# Results for density of states near the Fermi level, Fermi velocity, degree of spin polarisation near the Fermi level and maximum atomic spin moment of crystals of space group C2/m

Calculated values of the density of states near the Fermi level, Fermi velocity, degree of spin polarisation near the Fermi level and maximum atomic spin moment are given below for 8 crystals of space group C2/m. They were obtained with PBEsol, using SIESTA. The crystal structures had been relaxed beforehand with PBE.

| crystal | DOS within 0.2 eV of the Fermi level (states/eV per atom) | mean Fermi velocity (×10⁵ m/s) | degree of spin polarisation (%) | max. spin moment of an atom (μB) |
|---|---|---|---|---|
| MnNi2Pt | 1.137 | 2.520 | 50 | 3.4 |
| FeNi2Pt | 1.284 | 2.415 | 73 | 2.8 |
| FeCo3 | 0.945 | 3.008 | 66 | 2.6 |
| MnCo3 | 1.702 | 1.857 | 11 | 1.7 |
| CoNi2Pt | 1.300 | 2.527 | 73 | 1.7 |
| CoRh | 1.645 | 2.576 | 5 | 1.7 |
| Co3Ru | 1.678 | 2.407 | 15 | 1.4 |
| NiPt | 1.528 | 2.586 | 63 | 0.8 |

Averaged over the 4 crystals that contain nickel, the degree of spin polarisation near the Fermi level amounts to 65 %. For the rest of the table the corresponding mean is 24 %. The density of states near the Fermi level tends to be lower where the degree of spin polarisation near the Fermi level is higher. An exception is provided by CoNi2Pt and MnNi2Pt. The degree of spin polarisation near the Fermi level is higher for CoNi2Pt, at 73 % compared with 50 %, yet the density of states near the Fermi level of CoNi2Pt is higher, at 1.300 states/eV per atom compared with 1.137 states/eV per atom.